## Films that contain oxygen and their calculated minimum direct gap, electron affinity and ionisation energy

Calculations with WC in GPAW 26.7.0 have given us the minimum direct gap, electron affinity and ionisation energy of 7 films that contain oxygen, which are set out in the table below. We took the crystal structures as relaxed earlier with r2SCAN.

```
crystal       crystal structure    film  minimum direct gap (eV)  electron affinity (eV)  ionisation energy (eV)
BeO(001)               P4_2/mnm  13.4 Å                    5.561                    1.43                     7.0
CaWO4(101)               I4_1/a   4.7 Å                    4.872                    2.45                     7.2
SiO2(0001)               P3_221   9.1 Å                    4.031                    4.17                     8.1
Li5AlO4(010)               Pmmn   6.4 Å                    3.194                    1.55                     4.7
TiO2(110)              I4_1/amd   5.3 Å                    2.830                    4.40                     7.2
SiGeO4(100)                Cmmm  15.2 Å                    2.661                    5.27                     7.9
RbO(100)                   Immm   4.2 Å                    1.017                    0.89                     1.9
```

On the whole, crystals with a higher ionisation energy also tend to have a larger electron affinity, although the trend is not without exceptions. The comparison between BeO(001) and Li5AlO4(010) runs the other way. Although the ionisation energy of BeO(001) is higher, at 7.0 eV against 4.7 eV, its electron affinity is smaller, at 1.43 eV against 1.55 eV. Of all the entries, SiGeO4(100) shows the largest electron affinity, namely 5.27 eV, and RbO(100) the smallest, namely 0.89 eV.